**Crystals that contain carbon: formation energies**

Formation energies were calculated for 17 crystals that contain carbon with rev-vdW-DF2 in Quantum ESPRESSO 7.5 and are collected below. The mean atomic mass needs no calculation and is given from the formula.

```
crystal             mean atomic mass (u)  formation energy (eV/atom)
SiSn2C (P-6m2)                      69.4                      1.8011
CaLaC12 (P4/mmm)                    23.1                      1.4687
GeSn2C (P-6m2)                      80.5                      1.1173
GeSn4C5 (R3m)                       60.8                      0.9502
SnC (zinc blende)                   65.4                      0.7533
SiSnC2 (R3m)                        42.7                      0.6004
SiC (Imm2)                          20.0                      0.4520
GeAs2Se5C (P3m1)                    69.9                      0.3711
Si4Ge3PbC2 (R3m)                    56.1                      0.3220
Zr3Ge2Sn3C4 (P3m1)                  68.6                      0.1979
B2SeC (R3m)                         28.2                      0.1908
Si4GeSn2C5 (P3m1)                   40.2                      0.1652
Si4Ge2SnC3 (R3m)                    41.2                      0.0943
Si3GeSnC3 (R3m)                     39.0                     -0.0163
LiC12 (P6/mmm)                      11.6                     -0.0616
Si4SnPbC4 (R3m)                     48.6                     -0.0724
Hf2Te2C (I4/mmm)                   124.8                     -0.5208
```

The table gives no clear link between formation energy and mean atomic mass.